**Crystals of space group Fmm2 compared by density of states near the Fermi level, volume per atom and formation energy**

We calculated the density of states near the Fermi level, volume per atom and formation energy for 10 crystals of space group Fmm2, using PBE in the unnamed code, and collected the results in the table that follows. Keep in mind that the mean atomic mass is fixed by the formula and isn't calculated.

```
crystal,DOS within 0.2 eV of the Fermi level (states/eV per atom),volume per atom (Å³),mean atomic mass (u),formation energy (eV/atom)
Ag3W4,0.61,16.716,151.28,0.3991
Cu3W4,0.66,14.580,132.29,0.2606
NiAgRu,1.45,14.514,89.21,0.4362
Ni3W4,0.84,13.972,130.21,0.0901
NiPdRu,1.70,13.730,88.73,0.3028
VWMoSi6,0.33,13.393,55.47,-0.4200
NiCuIr,1.30,12.992,104.82,0.1939
NiCuRu,1.45,12.581,74.44,0.2899
Fe3CoB2,0.73,8.885,41.35,-0.3037
FeCo3B2,0.96,8.819,42.38,-0.2629
```

There is a tendency here: where the mean atomic mass is higher, the volume per atom is usually larger too. The tendency does not hold for every pair. NiCuIr has the higher mean atomic mass (104.82 u against 88.73 u for NiPdRu), yet its volume per atom of 12.992 Å³ is smaller than that of NiPdRu, at 13.730 Å³. Of the crystals here, 4 contain tungsten. Their mean volume per atom is 14.665 Å³, against 11.920 Å³ for the others.